For 7 crystals of three elements, the band gaps were calculated with PBE0 in VASP 6.6.1, and the results are collected in the table. All structures used here had previously been relaxed with HSE06. Unlike the other columns, the mean atomic mass is not calculated but taken from the formula of each crystal.

```
crystal,structure,band gap (eV),mean atomic mass (u)
AgAsSe2,R3m,1.09,85
GaCuSe2,I-42d,1.97,73
Au2MoO4,spinel,2.70,79
GaCuO2,R-3m,3.15,41
Ba2MgO3,P-3m1,4.22,58
AlGa2N3,P3m1,4.52,35
SnSiO4,I-4,5.98,35
```

As a rule, a higher mean atomic mass goes with a smaller band gap, though the pattern is not strict. Au2MoO4 and GaCuSe2 go against this tendency. The mean atomic mass of Au2MoO4 is higher (79 u against 73 u), while its band gap is larger: 2.70 eV against 1.97 eV.